Computed surface energy and mean nearest-neighbour distance of films with (110) faces that contain selenium

The following table collects the calculated surface energy and mean nearest-neighbour distance of 11 films with (110) faces that contain selenium. The calculations were carried out in MACE at the MACE-MPA-0 level.

| crystal | crystal structure | film | surface energy (J/m²) | mean nearest-neighbour distance (Å) |
|---|---|---|---|---|
| NiCuSe2S2(110) | P2/m | 8.7 Å | 0.2 | 2.29 |
| LiGaSe2(110) | I-42d | 4.2 Å | 0.3 | 2.51 |
| Li2Se(110) | antifluorite | 4.3 Å | 0.4 | 2.48 |
| Pb2SeS(110) | P4/mmm | 6.1 Å | 0.1 | 2.76 |
| PdSe2(110) | Pa-3 | 6.7 Å | 0.5 | 2.43 |
| Ni3Se4(110) | C2/m | 3.5 Å | 0.4 | 2.31 |
| AgSe(110) | zinc blende | 19.0 Å | 0.2 | 2.58 |
| HfCu2Se3(110) | C2/m | 3.7 Å | 0.3 | 2.40 |
| MgCdSe2(110) | I-42d | 12.7 Å | 0.4 | 2.59 |
| BaSe(110) | rock salt | 6.9 Å | 0.6 | 3.28 |
| FeAsSe(110) | P2_1/c | 11.8 Å | 1.3 | 2.30 |

The surface energy gives no reliable indication of the mean nearest-neighbour distance in this set.